# Calculated values of Poisson's ratio, Young's modulus and transverse speed of sound, crystals of space group Pm-3m that contain germanium

For 9 crystals of space group Pm-3m that contain germanium, the Poisson's ratio, Young's modulus and transverse speed of sound were calculated with PET-MAD-S 1.6 in UPET. The results are given below.

```
crystal   Poisson's ratio  Young's modulus (GPa)  transverse speed of sound (km/s)
GePb3Se4           0.2875                   64.3                              1.83
Ge                 0.2758                   96.1                              2.44
Ba3GeSe4           0.2665                   61.0                              2.21
Ge4TeS3            0.2640                   84.6                              2.62
Sr3GeSe4           0.2370                   76.0                              2.57
Ca3GeSe4           0.2330                   82.5                              2.84
Ge4Te3S            0.2138                   94.3                              2.58
Mg8Si3Ge           0.1799                  114.8                              4.61
Mg8SiGe3           0.1731                  109.8                              4.05
```

In general, a higher transverse speed of sound goes with a higher Young's modulus in this table. Ca3GeSe4 is an exception to this: its transverse speed of sound is higher than that of Ge (2.84 km/s against 2.44 km/s), yet its Young's modulus is lower (82.5 GPa against 96.1 GPa). For Ca3GeSe4 82.5 GPa, Sr3GeSe4 76.0 GPa, Ba3GeSe4 61.0 GPa, where only one element changes down a group, each step gives a smaller value of Young's modulus. At 114.8 GPa, the Young's modulus of Mg8Si3Ge is the highest in the set. The Young's modulus of Ba3GeSe4, 61.0 GPa, is the lowest. A mean Young's modulus of 71.0 GPa is found for the 4 crystals that contain selenium. The other crystals average 99.9 GPa.